The table lists the electron affinity, ionisation energy and minimum direct gap of 8 films with (001) faces, all calculated with r2SCAN in VASP. Geometries were taken from a prior relaxation with LDA.

```
crystal        crystal structure                     film  electron affinity (eV)  ionisation energy (eV)  minimum direct gap (eV)
SiO2(001)               P4_32_12                    8.6 Å                   3.880                   8.204                      4.4
TiO2(001)               P4_2/mnm                    8.8 Å                   3.671                   6.603                      3.0
BaSnPbO4(001)                  –  13 Å, Pb at the surface                   2.431                   5.264                      3.3
MgSiO3(001)                 Pnma                    9.5 Å                   2.712                   7.000                      4.3
AgTcO4(001)               I4_1/a                   11.1 Å                   5.723                   6.969                      1.4
RbKF2(001)                     –   11 Å, K at the surface                   0.353                   6.460                      6.1
ZrHfO4(001)               P2_1/c                   10.7 Å                   2.669                   6.821                      4.2
SrS(001)               rock salt                   11.8 Å                   1.888                   4.699                      2.8
```

On the whole, the electron affinity is larger where the ionisation energy is higher. An exception is SiO2(001): its ionisation energy is higher than that of AgTcO4(001) (8.204 eV against 6.969 eV), yet its electron affinity is smaller (3.880 eV against 5.723 eV). Of the crystals in the table, AgTcO4(001) has the largest electron affinity, at 5.723 eV, and RbKF2(001) the smallest, at 0.353 eV. Similar values of ionisation energy need not imply similar values of electron affinity: MgSiO3(001) and AgTcO4(001) have 7.000 eV and 6.969 eV, but 2.712 eV and 5.723 eV.